Calculated density of states near the Fermi level and work function for films with (11-20) faces

The table lists density of states near the Fermi level and work function for 13 films with (11-20) faces. All values were calculated with PBE in GPAW 26.7.0.

```
crystal           crystal structure                    film  DOS within 0.2 eV of the Fermi level (states/eV per atom)  work function (eV)
TaMoN2(11-20)              P6_3/mmc                   5.8 Å                                                       0.41                3.87
Sc4Zr2Al3(11-20)                  –  7 Å, Zr at the surface                                                       1.46                4.04
TiCu(11-20)                       –  8 Å, Ti at the surface                                                       1.23                3.19
IrRu(11-20)                    R-3m                   4.1 Å                                                       1.20                4.65
Ca2Sc4Al3(11-20)                  –  7 Å, Ca at the surface                                                       1.08                3.20
WC(11-20)                         –   9 Å, C at the surface                                                       0.50                4.55
RuMoN2(11-20)              P6_3/mmc                   7.2 Å                                                       0.58                4.58
Rh(11-20)                       hcp                   6.8 Å                                                       2.00                4.55
Al5W2(11-20)                      –  10 Å, W at the surface                                                       0.60                4.60
Ge2PbC(11-20)                 P-6m2                   9.8 Å                                                       0.26                3.96
Lu(11-20)                       hcp                   8.8 Å                                                       1.88                3.10
BaNa9(11-20)                  P-6m2                   3.9 Å                                                       0.63                2.72
ZnCuSe2(11-20)                  R3m                   4.0 Å                                                       0.91                5.73
```

Knowing the density of states near the Fermi level of a crystal here does not help predict its work function.